**Computed minimum direct gaps, crystals that contain arsenic**

The table lists the minimum direct gaps of 15 crystals that contain arsenic, calculated with LDA in FLEUR MaX-R8.1. The crystal structures were relaxed beforehand with a different method, PBE. The column for mean atomic mass follows directly from each formula and involves no calculation of the crystal.

<table>
<tr><th>crystal</th><th>mean atomic mass (u)</th><th>minimum direct gap (eV)</th></tr>
<tr><td>Al4AsP3 (P-43m)</td><td>34.5</td><td>1.184</td></tr>
<tr><td>Ca6AsPCl6 (P4/mmm)</td><td>39.9</td><td>1.646</td></tr>
<tr><td>Al2AsP (P3m1)</td><td>40.0</td><td>1.644</td></tr>
<tr><td>NaMgAs (P4/nmm)</td><td>40.7</td><td>0.792</td></tr>
<tr><td>Al3InAs2P2 (Pm)</td><td>50.9</td><td>1.073</td></tr>
<tr><td>AlAs (Pa-3)</td><td>51.0</td><td>0.215</td></tr>
<tr><td>AlAs (wurtzite)</td><td>51.0</td><td>1.561</td></tr>
<tr><td>Ga6AsP5 (P3m1)</td><td>54.0</td><td>0.786</td></tr>
<tr><td>Ga4AsP3 (P-43m)</td><td>55.8</td><td>0.958</td></tr>
<tr><td>Al3SbAs2 (P3m1)</td><td>58.8</td><td>0.423</td></tr>
<tr><td>Ga2AsP (P-4m2)</td><td>61.3</td><td>0.592</td></tr>
<tr><td>Ga3As2P (I-4m2)</td><td>65.0</td><td>0.363</td></tr>
<tr><td>AlGa2As3 (P3m1)</td><td>65.2</td><td>0.315</td></tr>
<tr><td>Al4Sb3As (Amm2)</td><td>68.5</td><td>0.303</td></tr>
<tr><td>BaPbAsBr (Pmm2)</td><td>124.8</td><td>0.953</td></tr>
</table>

- Crystals with a higher mean atomic mass mostly have a smaller minimum direct gap.
- BaPbAsBr departs from the tendency relative to AlAs (Pa-3): a higher mean atomic mass (124.8 u against 51.0 u) with a larger minimum direct gap (0.953 eV against 0.215 eV).
- Of all entries, Ca6AsPCl6 has the largest minimum direct gap (1.646 eV). The smallest belongs to AlAs (Pa-3) (0.215 eV).
- Al3InAs2P2 and AlAs (Pa-3) have nearly the same mean atomic mass (50.9 u and 51.0 u) but clearly different minimum direct gaps (1.073 eV and 0.215 eV).